Below are the transverse speed of sound, volume per atom and density of 18 crystals of three elements. None of these numbers are measured. They come from PET-OMAD-S calculations done in UPET.

| crystal | structure | transverse speed of sound (km/s) | volume per atom (Å³) | density (g/cm³) |
|---|---|---|---|---|
| LiZnN | half-Heusler | 4.286 | 9.5 | 5.0 |
| TiNb2N3 | P-3m1 | 4.238 | 10.1 | 7.6 |
| Nb3CN2 | C2/m | 4.004 | 10.7 | 8.2 |
| Ta2NbN3 | P-6m2 | 3.896 | 10.6 | 12.9 |
| NbSiC2 | P3m1 | 3.722 | 12.2 | 4.9 |
| Ta2NbN3 | P-6 | 3.708 | 11.3 | 12.2 |
| AlCuS2 | I-42d | 3.043 | 18.0 | 3.6 |
| VZn3N3 | P6_3/mmc | 2.729 | 11.9 | 5.8 |
| Sc4Sb3As | Pm-3m | 2.650 | 23.4 | 5.5 |
| Ca2AsBr | R-3m | 2.374 | 27.3 | 3.6 |
| TaVRe | Imma | 2.246 | 15.3 | 15.1 |
| Lu2Mg3Sc | P-3m1 | 2.071 | 24.0 | 5.4 |
| In5As3N2 | R3m | 2.034 | 22.7 | 6.0 |
| Zn3HgTe4 | P-43m | 1.762 | 29.6 | 6.4 |
| NaAgCl2 | P3m1 | 1.746 | 21.1 | 4.0 |
| InBiS2 | P2_1/m | 1.586 | 26.2 | 6.2 |
| KLaTe2 | R-3m | 1.498 | 37.7 | 4.8 |
| HgCdTe2 | R3m | 1.238 | 34.4 | 6.8 |

In most cases, a crystal whose transverse speed of sound is higher has a volume per atom that is smaller. The trend does not hold everywhere. Ca2AsBr has a higher transverse speed of sound than NaAgCl2 (2.374 km/s vs. 1.746 km/s), and still its volume per atom (27.3 Å³) is larger than that of NaAgCl2 (21.1 Å³). At the top end of the transverse speed of sound column sits LiZnN with 4.286 km/s. At the bottom end sits HgCdTe2 with 1.238 km/s.